For each of 7 films with (110) faces, we calculated the ionisation energy, electron affinity and band gap with r2SCAN+D3(BJ), using GPAW 26.7.0. Before these calculations, all structures were relaxed with a different method, PBE.

```
crystal	crystal structure	film	ionisation energy (eV)	electron affinity (eV)	band gap (eV)
LiI(110)	rock salt	12.8 Å	6.2	1.74	4.5
AlN(110)	zinc blende	7.8 Å	5.7	2.88	2.8
ZnGeP2(110)	I-42d	5.8 Å	5.6	5.17	0.5
GaCuSe2(110)	I-42d	8.0 Å	5.3	4.07	1.3
CuInS2(110)	I-42d	7.9 Å	5.2	4.36	0.9
GaSb(110)	zinc blende	8.8 Å	4.8	4.04	0.8
BaO(110)	rock salt	11.9 Å	2.8	0.76	2.0
```

Where the electron affinity is larger, the band gap is usually smaller. Compare LiI(110) and BaO(110). The electron affinity of LiI(110) (1.74 eV) is larger than that of BaO(110) (0.76 eV), but the band gap of LiI(110) (4.5 eV) is larger than that of BaO(110) (2.0 eV). LiI(110) has the largest band gap in the set, at 4.5 eV, while the smallest band gap belongs to ZnGeP2(110), at 0.5 eV.